# Calculated change in volume per atom, gap between filled and empty levels and distance to the site's neighbours for arsenic-doped crystals that contain phosphorus

Listed below are the change in volume per atom, gap between filled and empty levels and distance to the site's neighbours of 7 arsenic-doped crystals that contain phosphorus, as calculated with PBE in GPAW 26.7.0.

| crystal | crystal structure | defect | change in volume (%) | gap between filled and empty levels (eV) | mean distance to neighbours (Å) |
|---|---|---|---|---|---|
| InP | zinc blende | As-doped, cell of 32 atoms | 0.69 | 0.408 | 2.6447 |
| Zn2PBr | R3m | As-doped, +1% biaxial strain in the (0001) plane, cell of 28 atoms | 0.43 | 0.000 | 2.3993 |
| AlIn4P5 | R3m | As-doped, cell of 30 atoms | 0.74 | 0.696 | 2.6256 |
| NaLi2PS4 | I-4 | As-doped, cell of 32 atoms | 1.13 | 0.456 | 2.2753 |
| AlP | zinc blende | As-doped, cell of 54 atoms | 0.44 | 1.614 | 2.4500 |
| NaGe3P3 | Pmc2_1 | As-doped, cell of 28 atoms | 0.76 | 1.074 | 2.4658 |
| BP | I-4m2 | As-doped, +1.6% biaxial strain in the (001) plane, cell of 32 atoms | 0.51 | 1.020 | 2.0664 |

The gap between filled and empty levels is largest for As-doped AlP (1.614 eV) and smallest for As-doped Zn2PBr (0.000 eV). In this table, the gap between filled and empty levels and the change in volume per atom show no clear relation.